### Crystals that contain oxygen: calculated effective electron masses

Using FLEUR MaX-R8.1 with PBE, we calculated the effective electron masses of 11 crystals that contain oxygen, and the results are collected in the table. All crystal structures had been relaxed with r2SCAN before these calculations. Only the formula is needed for the mean atomic mass, so it is not a result of the calculations.

| crystal | structure | mean atomic mass (u) | electron mass (mₑ) |
|---|---|---|---|
| CaTiO3 | cubic perovskite | 27.19 | 0.55 |
| CaZrO3 | cubic perovskite | 35.86 | 0.52 |
| BaSrTi2O6 | P4/mmm | 41.67 | 0.58 |
| BaSrZrTiO6 | F-43m | 46.00 | 0.62 |
| SrO | rock salt | 51.81 | 0.52 |
| InCuO2 | P6_3/mmc | 52.59 | 0.49 |
| CaHfO3 | cubic perovskite | 53.31 | 0.51 |
| HfAl2PbO6 | P4/mmm | 53.56 | 0.50 |
| NaBiSO | I4_1md | 70.01 | 0.35 |
| SnPbO3 | cubic perovskite | 74.78 | 0.25 |
| HfPbO3 | cubic perovskite | 86.74 | 0.27 |

As a rule, though not always, the entries with a higher mean atomic mass show a smaller effective electron mass. For BaSrZrTiO6 (mean atomic mass 46.00 u, effective electron mass 0.62 mₑ) and CaTiO3 (mean atomic mass 27.19 u, effective electron mass 0.55 mₑ), the tendency fails: the higher mean atomic mass belongs to BaSrZrTiO6, yet its effective electron mass is larger. Values of effective electron mass range from 0.25 mₑ for SnPbO3 up to 0.62 mₑ for BaSrZrTiO6.